The table below lists the static permittivity, minimum optical phonon frequency, refractive index and effective hole mass of 9 crystals with the wurtzite structure, calculated with PBE in VASP 6.6.1.

\begin{tabular}{lrrrr}
\hline
crystal & static relative permittivity & min. optical phonon at Γ (cm⁻¹) & long-wavelength refractive index & hole mass (mₑ) \\
\hline
AlAs & 11.52 & 71 & 3.082 & 0.274 \\
SiC & 10.56 & 257 & 2.660 & 0.723 \\
BAs & 9.78 & 133 & 3.112 & 0.295 \\
ZnS & 9.23 & 67 & 2.418 & 0.449 \\
BeSe & 7.70 & 98 & 2.450 & 0.446 \\
BeO & 7.33 & 327 & 1.759 & 1.043 \\
BeS & 7.28 & 162 & 2.296 & 0.587 \\
BN & 6.88 & 472 & 2.150 & 0.693 \\
MgO & 6.08 & 187 & 1.727 & 1.010 \\
\hline
\end{tabular}

The highest minimum optical phonon frequency in the table belongs to BN (472 cm⁻¹), whereas the lowest minimum optical phonon frequency is found for ZnS (67 cm⁻¹). Ordering the crystals by minimum optical phonon frequency shows that the effective hole mass mostly follows. Those with a higher minimum optical phonon frequency usually have a larger effective hole mass. Against this tendency, BAs has a higher minimum optical phonon frequency than ZnS (133 cm⁻¹ and 67 cm⁻¹) but a smaller effective hole mass (0.295 mₑ and 0.449 mₑ). The sequence BeO 327 cm⁻¹, BeS 162 cm⁻¹, BeSe 98 cm⁻¹ follows one element down its group while the other elements stay the same. Over this sequence the minimum optical phonon frequency goes down at each step.